**Computed mean nearest-neighbour distance and density of states near the Fermi level of selected crystals that contain boron**

Calculations with rev-vdW-DF2 in Quantum ESPRESSO were carried out for 12 crystals that contain boron, and the resulting mean nearest-neighbour distance and density of states near the Fermi level are collected below. Unlike the other values, the mean atomic mass was not calculated but taken from the formula.

| crystal | mean atomic mass (u) | mean nearest-neighbour distance (Å) | DOS within 0.2 eV of the Fermi level (states/eV per atom) |
|---|---|---|---|
| LiAuB2C2 (P-3m1) | 41.59 | 1.8883 | 0.267 |
| InBSbN (P3m1) | 65.35 | 2.1637 | 0.311 |
| InAgB2C2 (P-3m1) | 44.72 | 2.0096 | 0.178 |
| Al2B2SbN3 (P-6m2) | 29.92 | 2.1704 | 0.491 |
| CrBC (R-3m) | 24.94 | 1.7816 | 0.681 |
| B2PN (P3m1) | 16.65 | 1.7062 | 0.348 |
| AlGaB2N4 (P3m1) | 21.79 | 1.7020 | 0.168 |
| InAuB2C2 (P-3m1) | 59.57 | 2.0190 | 0.227 |
| BS (wurtzite) | 21.44 | 1.9078 | 0.338 |
| BS (NiAs type) | 21.44 | 2.2214 | 0.187 |
| SnB4C2 (R3m) | 26.57 | 1.7596 | 0.165 |
| BSbN2 (Cmm2) | 40.15 | 1.6224 | 0.373 |

No clear relation between the mean atomic mass and the density of states near the Fermi level is found in this table. The density of states near the Fermi level is highest for CrBC, with 0.681 states/eV per atom, and lowest for SnB4C2, with 0.165 states/eV per atom.